### Crystals that contain sulfur, calculated formation energy and maximum zone-centre phonon frequency without LO shift

Set: 18 crystals that contain sulfur. Quantities: formation energy and maximum zone-centre phonon frequency without LO shift. Source: MACE-MPA-0 calculations in MACE 0.3.16.

| crystal | formation energy (eV/atom) | max. phonon at Γ, no LO shift (cm⁻¹) |
|---|---|---|
| CdHg4TeS4 (R3m) | -0.22 | 254.42 |
| Hg4SeS3 (P3m1) | -0.15 | 257.78 |
| Zr3HfS8 (P4/mmm) | -1.28 | 291.25 |
| Zr2HfVS8 (P-4m2) | -1.09 | 322.71 |
| Zn5SnSe3S3 (P3m1) | -0.65 | 322.14 |
| Hg2SeS (P-4m2) | -0.17 | 202.48 |
| MnGe3Se2S2 (Imm2) | -0.27 | 207.77 |
| Ba4Cu2S3O3 (Cm) | -1.64 | 467.06 |
| Mn2CdSe2S (Imm2) | -0.52 | 270.49 |
| Mg2Pb4TeSe4S (Amm2) | -0.68 | 267.37 |
| NaAgS (I4/mmm) | -0.63 | 332.25 |
| SrS2 (Immm) | -1.38 | 440.23 |
| Ge3SeS2 (P-3m1) | -0.20 | 235.00 |
| CsAlSO (Pmm2) | -1.55 | 502.54 |
| Sr2SBr2 (Ibam) | -2.13 | 274.68 |
| AlGaIn2S6 (R3) | -0.61 | 330.86 |
| Sn4Pb2Se3S3 (P2/m) | -0.46 | 202.78 |
| HgSnS2 (R-3m) | -0.20 | 166.32 |

The formation energy is highest for Hg4SeS3 and lowest for Sr2SBr2. The two values are -0.15 eV/atom and -2.13 eV/atom. In most cases, where the maximum zone-centre phonon frequency without LO shift is higher, the formation energy is lower. NaAgS goes against this. Its maximum zone-centre phonon frequency without LO shift is higher than that of Sr2SBr2 (332.25 cm⁻¹ against 274.68 cm⁻¹). Yet its formation energy is higher (-0.63 eV/atom against -2.13 eV/atom). One more exception concerns Hg4SeS3 and Sn4Pb2Se3S3. The maximum zone-centre phonon frequency without LO shift is 257.78 cm⁻¹ for Hg4SeS3 and 202.78 cm⁻¹ for Sn4Pb2Se3S3, so it is higher for Hg4SeS3. The formation energy is -0.15 eV/atom for Hg4SeS3 and -0.46 eV/atom for Sn4Pb2Se3S3. So Hg4SeS3 has the higher formation energy here as well. Mean formation energy: -0.18 eV/atom for the 4 crystals that contain mercury, -0.94 eV/atom for the others.